**Crystals of space group C2/m: band gaps**

We calculated the band gaps for 6 crystals of space group C2/m using PW91 in ABINIT, and the results are gathered in the table. The crystal structures were relaxed beforehand with PBE, a different method from the one used for the values here. Unlike the other columns, the mean atomic mass comes from the formula alone and needs no calculation.

```
crystal   band gap (eV)  mean atomic mass (u)
Sc2Si2O7            4.3                    23
ScAlN2              1.5                    25
Y2Si2O7             4.9                    31
Zr3GeO8             2.1                    40
MoP2                0.0                    53
Al13Os4             0.0                    65
```

Crystals with a larger band gap tend to have a lower mean atomic mass, though the trend has exceptions. There are exceptions, Y2Si2O7 among them. Its band gap (4.9 eV) is larger than that of Sc2Si2O7 (4.3 eV), while its mean atomic mass (31 u) is higher than that of Sc2Si2O7 (23 u). A mean band gap of 3.8 eV is found for the 3 crystals that contain oxygen, against 0.5 eV for the remaining ones.